**Point defects in crystals that contain strontium: defect formation energy and maximum shift of a host atom**

For each of 10 point defects in crystals that contain strontium, defect formation energy and maximum shift of a host atom are given. These were obtained with PET-OMat-S, run in UPET.

| crystal | crystal structure | defect | defect formation energy (eV) | max. shift of a host atom (Å) |
|---|---|---|---|---|
| SrHfN2 | R-3m | Sr interstitial, cell of 29 atoms | 8.4 | 0.536 |
| SrTaO3 | cubic perovskite | Sr-on-Ta antisite, cell of 40 atoms | 1.1 | 0.154 |
| SrAl2Si2 | P-3m1 | Al interstitial, cell of 31 atoms | 0.7 | 0.140 |
| SrSnP | P4/nmm | Sr vacancy, cell of 23 atoms | 4.0 | 0.067 |
| SrCu2S2 | I4/mmm | H interstitial, cell of 46 atoms | 1.5 | 0.320 |
| Sr3AsCl3 | Pm-3m | Cl interstitial, cell of 29 atoms | −1.7 | 0.772 |
| SrGe2 | CdI2 type | Sr interstitial, cell of 28 atoms | 3.1 | 1.594 |
| SrLi3GaTe4 | P-43m | Te vacancy, cell of 35 atoms | 1.5 | 1.242 |
| Sr5Si3 | I4/mcm | Sr vacancy (4-fold site), cell of 31 atoms | 0.5 | 0.224 |
| SrO | rock salt | Sr interstitial, cell of 33 atoms | 6.7 | 0.544 |

Of all entries, the Sr interstitial in SrHfN2 has the highest defect formation energy (8.4 eV) and the Cl interstitial in Sr3AsCl3 the lowest (−1.7 eV). The maximum shift of a host atom and the defect formation energy appear unrelated here.

The defects carry no charge. Atoms are exchanged with the pure elements in the energies given.